Outward shift of the neighbours and maximum shift of a host atom of point defects in crystals that contain indium

The 14 point defects in crystals that contain indium in the table come with their outward shift of the neighbours and maximum shift of a host atom. These are PET-OMat-S results from UPET 0.3.1.

```
crystal       crystal structure                                                                         defect  mean outward shift of neighbours (Å)  max. shift of a host atom (Å)
Al2GaIn3N6                   Cm                                                   Al vacancy, cell of 35 atoms                                  0.36                          0.451
Na3In2Ag                  Fd-3m                                            In-on-Na antisite, cell of 24 atoms                                 -0.04                          0.082
AlGa2InAs4                   Pm                                                   Al vacancy, cell of 31 atoms                                 -0.25                          0.578
AlGaIn4As2P4               C222                              Ga-on-In antisite (site 1 of 2), cell of 24 atoms                                 -0.13                          0.140
Al5InN6                      R3                                     Al vacancy (site 2 of 3), cell of 23 atoms                                  0.24                          0.244
AlGa2InSb4                 Pmm2  Al-on-In antisite, −2.25% biaxial strain in the (100) plane, cell of 32 atoms                                 -0.12                          0.128
Sc6InN7                    R-3m                                      N vacancy (site 3 of 4), cell of 41 atoms                                  0.10                          0.102
AlInP2                     P3m1                                     In vacancy (site 1 of 2), cell of 31 atoms                                 -0.17                          0.203
Sc3AlIn2N6                 P3m1                                     In vacancy (site 2 of 2), cell of 35 atoms                                  0.20                          0.242
GaIn2SbAs2                 P3m1                                                   Sb vacancy, cell of 23 atoms                                 -0.25                          0.485
Al5In2As6P                   Cm                               P-on-Al antisite (site 1 of 5), cell of 28 atoms                                  0.02                          0.121
Sc4AlInN6                  C2/m                                     Sc vacancy (site 2 of 2), cell of 47 atoms                                  0.16                          0.207
AlInAs2                   P-4m2                                                   Al vacancy, cell of 31 atoms                                 -0.28                          0.309
InPd2Sb                  P4/mmm                                            Pd-on-In antisite, cell of 32 atoms                                  0.10                          0.305
```

The outward shift of the neighbours does not follow the maximum shift of a host atom in any obvious way. Among the entries, 5 contain gallium. Their maximum shift of a host atom averages 0.356 Å, while the other crystals average 0.202 Å.